## Films that contain gallium, calculated ionisation energy, electron affinity and minimum direct gap

Listed below are 12 films that contain gallium with their ionisation energy, electron affinity and minimum direct gap, as computed with PBE in CP2K 2026.2. Before these calculations, the structures had been relaxed with LDA.

\begin{tabular}{lrrrrr}
\hline
crystal & crystal structure & film & ionisation energy (eV) & electron affinity (eV) & minimum direct gap (eV) \\
\hline
GaSb(110) & zinc blende & 17.1 Å & 4.354 & 3.856 & 0.738 \\
GaInSbAs(11-20) & R3m & 8.5 Å & 4.708 & 3.879 & 0.901 \\
ScAl2GaN4(110) & – & 8 Å, Ga at the surface & 4.818 & 3.590 & 1.397 \\
GaInSb2(11-20) & P3m1 & 6.6 Å & 4.880 & 4.397 & 0.956 \\
Ga2InAs3(100) & Imm2 & 6.1 Å & 4.929 & 4.684 & 0.761 \\
Ga5AsP2N2(11-20) & R3m & 5.4 Å & 5.154 & 4.406 & 0.814 \\
GaInAsN(11-20) & R3m & 3.7 Å & 5.394 & 3.549 & 1.972 \\
Ga3AsP2(11-20) & P3m1 & 3.9 Å & 5.491 & 3.755 & 2.001 \\
Ga3AlN4(010) & Cm & 7.9 Å & 5.691 & 3.603 & 2.088 \\
LiGaO2(11-20) & R-3m & 5.8 Å & 5.967 & 3.316 & 2.651 \\
AgGaS2(110) & I-42d & 4.0 Å & 6.202 & 3.614 & 2.789 \\
RbGaF4(100) & I-4m2 & 7.4 Å & 8.640 & 3.406 & 5.248 \\
\hline
\end{tabular}

The minimum direct gap and the ionisation energy tend to increase together across the table. Contrary to this tendency, the ionisation energy of ScAl2GaN4(110) (4.818 eV) is lower than that of Ga5AsP2N2(11-20) (5.154 eV), even though the minimum direct gap of ScAl2GaN4(110) (1.397 eV) is larger than that of Ga5AsP2N2(11-20) (0.814 eV). RbGaF4(100) has the largest minimum direct gap in the table, 5.248 eV. The smallest value, 0.738 eV, belongs to GaSb(110).